### Table of maximum gap near the Fermi level, outward shift of the neighbours and maximum shift of a host atom for point defects in crystals that contain caesium

The table below covers 17 point defects in crystals that contain caesium. Its columns give the maximum gap near the Fermi level, outward shift of the neighbours and maximum shift of a host atom. None of these values was measured. They come from PBE calculations in VASP.

| crystal | crystal structure | defect | max. gap near the Fermi level (eV) | mean outward shift of neighbours (Å) | max. shift of a host atom (Å) |
|---|---|---|---|---|---|
| Cs2CdFeC6N6 | Fm-3m | C-on-N antisite, cell of 32 atoms | 3.31 | 0.061 | 0.19 |
| CsRbH2 | R-3m | Rb-on-Cs antisite, cell of 28 atoms | 2.58 | -0.092 | 0.09 |
| CsI | CsCl type | I vacancy, cell of 31 atoms | 3.14 | 0.013 | 0.03 |
| Cs2CdHgF6 | Fm-3m | F vacancy, cell of 29 atoms | 1.22 | -0.021 | 0.33 |
| Cs2Te3 | Cmc2_1 | Te vacancy (7-fold site), cell of 29 atoms | 0.48 | -0.301 | 0.47 |
| Cs3As5O9 | P31m | O vacancy (2-fold site), cell of 33 atoms | 1.62 | 0.258 | 0.29 |
| CsClO4 | F-43m | Cs vacancy, cell of 23 atoms | 5.47 | 0.010 | 0.01 |
| CsAlO2 | Fd-3m | O vacancy, cell of 31 atoms | 2.94 | -0.107 | 0.11 |
| CsRbICl | P4mm | Cl-on-I antisite, cell of 32 atoms | 3.97 | -0.227 | 0.41 |
| CsLiSO4 | P6_3 | S vacancy, cell of 27 atoms | 2.46 | -0.238 | 0.45 |
| CsCu2I3 | Cmcm | I vacancy (4-fold site), cell of 23 atoms | 1.65 | -0.173 | 0.50 |
| Cs2InAgCl6 | Fm-3m | Cs vacancy, cell of 29 atoms | 1.07 | 0.062 | 0.10 |
| Cs2HgO2 | I4/mmm | O vacancy, −2% biaxial strain in the (001) plane, cell of 24 atoms | 1.53 | -0.082 | 0.17 |
| Cs2Se5 | P2_12_12_1 | Cs vacancy (9-fold site), cell of 27 atoms | 1.01 | 0.048 | 0.34 |
| Cs2Na2TeS | P4mm | S vacancy, cell of 23 atoms | 1.32 | 0.064 | 0.19 |
| CsBe2BO3F2 | R32 | Be vacancy, cell of 35 atoms | 5.52 | 0.197 | 0.38 |
| Cs3ScV2O8 | P-3m1 | O vacancy (2-fold site), cell of 27 atoms | 2.59 | 0.220 | 0.22 |

The Be vacancy in CsBe2BO3F2 has the largest maximum gap near the Fermi level in the table, at 5.52 eV. The Te vacancy in Cs2Te3 has the smallest maximum gap near the Fermi level, at 0.48 eV. There is no clear link between the maximum gap near the Fermi level and the maximum shift of a host atom here.